Results for crystals that contain platinum: density of states near the Fermi level and mean nearest-neighbour distance

I computed the density of states near the Fermi level and mean nearest-neighbour distance for 8 crystals that contain platinum with SG4, using VASP, and collect the results in the following table. I obtained the mean atomic mass from the formula of each crystal, not from the calculations.

<table>
<tr><th>crystal</th><th>mean atomic mass (u)</th><th>DOS within 0.2 eV of the Fermi level (states/eV per atom)</th><th>mean nearest-neighbour distance (Å)</th></tr>
<tr><td>Ti2Al2Cu2PdPt (P-4m2)</td><td>72</td><td>0.458</td><td>2.63</td></tr>
<tr><td>CdPt3 (Cu3Au type)</td><td>174</td><td>0.979</td><td>2.81</td></tr>
<tr><td>HfAu7Pt (Imm2)</td><td>195</td><td>0.492</td><td>2.79</td></tr>
<tr><td>AgPt3 (Cu3Au type)</td><td>173</td><td>0.868</td><td>2.78</td></tr>
<tr><td>CuPt7 (Fm-3m)</td><td>179</td><td>1.170</td><td>2.74</td></tr>
<tr><td>AlInPt6 (P4/mmm)</td><td>164</td><td>0.709</td><td>2.73</td></tr>
<tr><td>CoPtO2 (R-3m)</td><td>72</td><td>0.193</td><td>1.91</td></tr>
<tr><td>Al3NiCuPt (Amm2)</td><td>66</td><td>0.328</td><td>2.53</td></tr>
</table>

- In most cases, the crystal with the higher density of states near the Fermi level also has the larger mean nearest-neighbour distance.
- Not every pair follows this. For CuPt7 the density of states near the Fermi level is 1.170 states/eV per atom and for HfAu7Pt it is 0.492 states/eV per atom, so CuPt7 has the higher density of states near the Fermi level, yet the mean nearest-neighbour distance of CuPt7, 2.74 Å, is smaller than that of HfAu7Pt, 2.79 Å.
- I find the highest density of states near the Fermi level for CuPt7 (1.170 states/eV per atom) and the lowest for CoPtO2 (0.193 states/eV per atom).